The table below collects the elastic constant C33 and mean nearest-neighbour distance of 15 crystals of space group R-3m that contain oxygen, all of which were calculated with PBEsol in the unnamed code.

```
crystal,C33 (GPa),mean nearest-neighbour distance (Å)
Cs2Ge2O3,30.1,2.2443
Cs2Sn2O3,32.9,2.3801
AgAu3O2,84.5,2.0659
Ca2AuBrO2,112.5,2.2615
KAsO2,164.5,2.3270
LiCuO2,186.9,2.0200
CdCoO2,249.9,2.1712
Mg2GaIn3O8,253.0,2.0451
NiO,287.1,2.0599
LuCuO2,320.9,1.9102
ScAgO2,356.6,2.0646
MgHgO2,411.5,2.0063
AlGaAu2O4,480.8,1.9912
GaCuO2,499.4,1.8780
AlGaCu2O4,538.7,1.8714
```

Within this set, Cs2Sn2O3 has the largest mean nearest-neighbour distance, at 2.3801 Å, whereas AlGaCu2O4 has the smallest mean nearest-neighbour distance, at 1.8714 Å. In most cases, a crystal whose elastic constant C33 is higher than that of another has the smaller mean nearest-neighbour distance of the two, though some pairs depart from this pattern. An exception can be seen in ScAgO2 compared with LiCuO2, since ScAgO2 has a higher elastic constant C33 (356.6 GPa as opposed to 186.9 GPa) but a larger mean nearest-neighbour distance (2.0646 Å as opposed to 2.0200 Å). Whether all of these crystals can be prepared is not something these calculations reveal, and several of them exist so far only on paper.